# Calculated values: minimum direct gaps of crystals that contain selenium

The table below lists the minimum direct gaps of 6 crystals that contain selenium, calculated with HSE06@PBE in GPAW. For the relaxation of the structures, which was done first, PBEsol was used. The chemical formula fixes the mean atomic mass, so this quantity requires no calculation.

```
crystal	mean atomic mass (u)	minimum direct gap (eV)
Zn3Te2Se (Imm2)	88	2.0
BaSeS3 (P2_1/m)	62	1.8
Mg2Cd4SeS5 (P3m1)	61	1.9
Al2In2SeS3 (Pm)	57	2.6
Zn6SeS5 (P3m1)	53	2.7
Na2SeO3 (P321)	29	5.7
```

Values of the minimum direct gap extend from 5.7 eV in the case of Na2SeO3 to 1.8 eV in the case of BaSeS3. There is a general tendency for the mean atomic mass to be lower when the minimum direct gap is larger. Compared with BaSeS3, Zn3Te2Se has a larger minimum direct gap (2.0 eV versus 1.8 eV) but a higher mean atomic mass (88 u versus 62 u), contrary to the general pattern.